This update covers 7 crystals that contain lanthanum, with the volume per atom and maximum atomic spin moment of each calculated with PBEsol in Quantum ESPRESSO 7.5. Calculations of this kind don't show whether all of these crystals can be made, and some of them exist only on paper.

```
crystal	structure	volume per atom (Å³)	max. spin moment of an atom (μB)
La3TiO6	P-62m	19.9	0.3
LaNiPd4	Cmmm	17.1	0.4
LaMg2Ni9	R-3m	13.2	0.3
La2ScFeO6	P4/mmm	12.0	1.9
LaMnO3	Pnma	11.7	3.1
BaLaFe2O6	Fm-3m	11.5	2.7
La3YFe4O12	Im-3m	10.9	2.4
```

Where the volume per atom is larger, the maximum atomic spin moment is usually smaller. LaMnO3 and La3YFe4O12 go against this. The volume per atom of LaMnO3 is larger (11.7 Å³ versus 10.9 Å³), but its maximum atomic spin moment, 3.1 μB, is larger than the 2.4 μB of La3YFe4O12. La3TiO6 comes out on top for volume per atom with 19.9 Å³, while La3YFe4O12 sits at the bottom with 10.9 Å³.